Calculated values of maximum gap near the Fermi level and outward shift of the neighbours for tin vacancies in crystals that contain oxygen

For 13 tin vacancies in crystals that contain oxygen, the maximum gap near the Fermi level and outward shift of the neighbours were calculated with PBE using VASP, and the results are given in the table.

| crystal | crystal structure | defect | max. gap near the Fermi level (eV) | mean outward shift of neighbours (Å) |
|---|---|---|---|---|
| GeSn3O8 | Pmm2 | Sn vacancy (site 1 of 6), cell of 23 atoms | 0.65 | 0.115 |
| SnO2 | I4_1/amd | Sn vacancy, cell of 29 atoms | 1.14 | 0.223 |
| LiSn2SbO6 | R3 | Sn vacancy (site 2 of 2), cell of 29 atoms | 0.59 | 0.305 |
| HfSn3O8 | Pmmm | Sn vacancy (site 1 of 3), cell of 23 atoms | 1.36 | 0.125 |
| MgCdSn2O6 | R3 | Sn vacancy (site 2 of 2), cell of 39 atoms | 1.11 | 0.279 |
| GeSnO4 | Pmn2_1 | Sn vacancy, cell of 23 atoms | 0.54 | 0.078 |
| Zn2GeSnO6 | R3 | Sn vacancy, cell of 39 atoms | 1.34 | 0.144 |
| Al2SnPbO6 | R3 | Sn vacancy, cell of 39 atoms | 0.90 | 0.209 |
| SiSn3O8 | C2/m | Sn vacancy (site 2 of 2), cell of 35 atoms | 1.27 | 0.119 |
| SnSiO4 | P-42_1m | Sn vacancy, cell of 23 atoms | 1.66 | 0.074 |
| SnO | – | Sn vacancy, sheet, cell of 35 atoms | 2.82 | 0.294 |
| ZnCdSn2O6 | R3 | Sn vacancy (site 2 of 2), cell of 39 atoms | 0.75 | 0.298 |
| BaSn2PbO6 | Amm2 | Sn vacancy, cell of 29 atoms | 1.07 | 0.170 |

The largest outward shift of the neighbours in the table is found for the Sn vacancy in LiSn2SbO6 (0.305 Å), and the smallest outward shift of the neighbours for the Sn vacancy in SnSiO4 (0.074 Å). The maximum gap near the Fermi level and the outward shift of the neighbours do not appear to be related in any systematic way here.